Each of the 12 crystals that contain germanium in the table has its Debye temperature, elastic constant C12 and shear modulus from a calculation with PET-OMAD-S, run in UPET 0.3.1.

| crystal | structure | elastic Debye temperature (K) | C12 (GPa) | shear modulus (GPa) |
|---|---|---|---|---|
| Pt2Ge | I4/mmm | 244.3 | 204.26 | 53.4 |
| ZrPd12Si3Ge2 | P-6 | 241.2 | 167.42 | 30.8 |
| GeSnO4 | I4_1/a | 428.7 | 166.21 | 52.9 |
| GeSnTe2 | P4/mmm | 214.8 | 57.70 | 25.5 |
| ZnGeAs2 | I-42d | 308.6 | 50.79 | 36.8 |
| Si8GeSn | R3m | 427.0 | 50.02 | 41.2 |
| GeSn2C | P3m1 | 269.6 | 49.97 | 31.4 |
| CaAgGe | P-62m | 262.2 | 44.22 | 27.6 |
| SiGe2Pb | I-42d | 235.6 | 42.08 | 26.9 |
| Si3GeSn2 | P3m1 | 288.4 | 39.59 | 28.2 |
| CaInGe | P-62m | 215.9 | 37.81 | 18.3 |
| Ge2SnPb2 | R3m | 135.9 | 29.97 | 11.6 |

As a rule, though not without exceptions, a higher Debye temperature goes with a higher shear modulus in this table. Compare ZnGeAs2 with Pt2Ge: a higher Debye temperature for ZnGeAs2 (308.6 K against 244.3 K) comes with a lower shear modulus (36.8 GPa against 53.4 GPa). The highest shear modulus belongs to Pt2Ge (53.4 GPa), the lowest shear modulus to Ge2SnPb2 (11.6 GPa). The Debye temperature hardly separates Pt2Ge from ZrPd12Si3Ge2 (244.3 K against 241.2 K). Their shear moduli, 53.4 GPa and 30.8 GPa, differ clearly.